### Exercise: comparing maximum zone-centre phonon frequency without LO shift, volume per atom and Poisson's ratio across crystals that contain niobium

We start from a table of 12 crystals that contain niobium. The columns give the maximum zone-centre phonon frequency without LO shift, volume per atom and Poisson's ratio, which were obtained from MACE-MPA-0 calculations run in MACE. The mean atomic mass is not a result of the calculations. It follows directly from the chemical formula.

```
crystal,"max. phonon at Γ, no LO shift (cm⁻¹)",mean atomic mass (u),volume per atom (Å³),Poisson's ratio
Nb2Cd3Sb4 (P-43m),158.9,112.23,30.088,0.3741
TaNbCoRu5 (Immm),214.4,104.77,14.543,0.3255
TaNbC (P-3m1),563.6,95.29,13.906,0.3226
Ta2NbP3 (Pmc2_1),388.5,91.29,15.991,0.3467
TaNbCN (Pmm2),532.9,74.97,11.354,0.3343
TaNb4C2N3 (P-6m2),572.7,61.86,11.250,0.3391
TaNb7C4N4 (C2),559.0,58.46,11.305,0.3505
Li2TaNbO6 (Amm2),820.6,38.37,14.691,0.3797
Li2TaNbO6 (Cm),879.8,38.37,12.839,0.3978
Na2NbSbO6 (P4/mmm),826.6,35.66,12.648,0.2452
NbAlO4 (P2_1),798.3,30.65,10.200,0.3158
ScNbSi2O8 (I-4m2),976.9,26.84,10.836,0.3101
```

Now compare volume per atom with mean atomic mass. On the whole, the crystals with a larger volume per atom are also the ones whose mean atomic mass is higher. An exception appears with Li2TaNbO6 (Amm2) and TaNbCN. Although Li2TaNbO6 (Amm2) has the larger volume per atom (14.691 Å³ against 11.354 Å³), its mean atomic mass of 38.37 u is lower than the 74.97 u of TaNbCN. Reading down the volume per atom column, Nb2Cd3Sb4 has the largest value at 30.088 Å³, and NbAlO4 has the smallest at 10.200 Å³.